### Volume per atom and minimum direct gap of crystals that contain tantalum

RPBE calculations in VASP 6.6.1 give the volume per atom and minimum direct gap of the 8 crystals that contain tantalum listed here.

```
crystal            volume per atom (Å³)  minimum direct gap (eV)
LaTaO4 (P-4m2)                   13.148                     2.76
YTaO4 (C2/c)                     12.915                     4.28
TaGaC2 (P6_3mc)                  13.860                     1.36
LuTaO4 (P-4m2)                   11.600                     2.81
LuTaO4 (C2/c)                    12.337                     4.26
YTaO4 (P-4m2)                    12.006                     2.79
ScTaO4 (P-4m2)                   11.152                     2.86
Ba2TaAlO6 (Fm-3m)                13.390                     3.53
```

At 13.860 Å³, the volume per atom of TaGaC2 is the largest in the table. At 11.152 Å³, that of ScTaO4 is the smallest. Sorting by minimum direct gap leaves the volume per atom without any clear pattern. The series ScTaO4 11.152 Å³, YTaO4 (P-4m2) 12.006 Å³, LaTaO4 13.148 Å³ replaces one element by the next in its group, and each step raises the volume per atom. Densities from RPBE are usually slightly too low, because its volumes are slightly too large.